Computed Fermi velocity, density and mean nearest-neighbour distance of crystals of three elements

Each of the 11 crystals of three elements in the table has been treated with r2SCAN+rVV10 in VASP, and the Fermi velocity, density and mean nearest-neighbour distance given there are the results of these calculations.

```
crystal     structure  mean Fermi velocity (×10⁵ m/s)  density (g/cm³)  mean nearest-neighbour distance (Å)
Li2AlPd         F-43m                             8.9              4.4                               2.6211
ScAlAs2        P4/mmm                             6.5              4.7                               2.6775
TaTeF2         P4/mmm                             4.8              6.5                               2.1903
VRuSi    half-Heusler                             2.4              6.5                               2.4584
Ni2AsI            R3m                             2.6              6.6                               2.3573
HgAsSe2          R-3m                             7.7              7.9                               2.7903
HgSnBi2           R3m                             5.5              8.1                               2.8876
Li2AgAu       Heusler                            10.2              9.0                               2.6723
TaRuP2           Pmm2                             4.1              9.9                               2.4485
Cd2AgAu       Heusler                            15.1             11.9                               2.8874
VAlOs2        Heusler                             4.1             14.2                               2.5946
```

Where the mean nearest-neighbour distance is larger, the Fermi velocity is usually higher too. A comparison of HgSnBi2 with Li2AgAu runs the other way. With 2.8876 Å against 2.6723 Å, the mean nearest-neighbour distance of HgSnBi2 is larger, while its Fermi velocity, 5.5 ×10⁵ m/s against 10.2 ×10⁵ m/s, is lower. No crystal in the table exceeds Cd2AgAu in Fermi velocity (15.1 ×10⁵ m/s), and none falls below VRuSi (2.4 ×10⁵ m/s).